Listed below are 14 crystals that contain indium together with their formation energy and degree of spin polarisation near the Fermi level. These values were obtained from calculations with LDA performed in VASP 6.6.1.

| crystal | formation energy (eV/atom) | degree of spin polarisation (%) |
|---|---|---|
| RbInCuN2 (P-4m2) | 0.2836 | 10.1 |
| Mn6ZnInN2 (P4/mmm) | −0.3478 | 14.0 |
| TiMnIn2O6 (P-6m2) | −2.2460 | 16.4 |
| Ce3In (Cu3Au type) | −0.1296 | 17.6 |
| InCoCuAu (F-43m) | 0.0487 | 18.4 |
| TiCrIn2O6 (P-6m2) | −2.2893 | 26.1 |
| TiIn2CoO6 (P-6m2) | −2.1146 | 58.0 |
| InCoNi (P3m1) | 0.0548 | 59.4 |
| AlInCo4 (P-6m2) | 0.0563 | 59.4 |
| GaInCo4 (P-6m2) | 0.1104 | 60.5 |
| TiIn2FeO6 (P-6m2) | −2.1632 | 64.1 |
| InTlCo4 (P-6m2) | 0.4164 | 66.5 |
| ZnInCo4 (P-6m2) | 0.2367 | 67.3 |
| Li2InFeO4 (I-4m2) | −1.8810 | 74.8 |

Among these crystals, RbInCuN2 had the lowest degree of spin polarisation near the Fermi level (10.1 %) and Li2InFeO4 the highest (74.8 %). The values in the table gave no indication that the degree of spin polarisation near the Fermi level depended on the formation energy in a systematic way.